Crystals that contain iridium: volume per atom and degree of spin polarisation near the Fermi level

This table covers 9 crystals that contain iridium. It shows the volume per atom and degree of spin polarisation near the Fermi level of each. The values were computed with PBE, using VASP.

```
crystal     structure  volume per atom (Å³)  degree of spin polarisation (%)
Co8RhIr          P3m1                11.800                               34
AlCoAgIr        F-43m                14.241                               70
Li2IrMoO6         R-3                10.285                               66
FeNiIr2        P4/mmm                12.988                               12
Co2Ir       CdI2 type                12.438                               26
ScVIr6B         F-43m                14.080                               31
TiAlCoIr         P4mm                13.556                               41
Co2Ir            C2/m                12.300                               27
Fe4NiPtIr2       C2/m                12.960                                3
```

There is no clear trend of the degree of spin polarisation near the Fermi level with the volume per atom in this table. The largest volume per atom belongs to AlCoAgIr, with 14.241 Å³. The smallest belongs to Li2IrMoO6, with 10.285 Å³.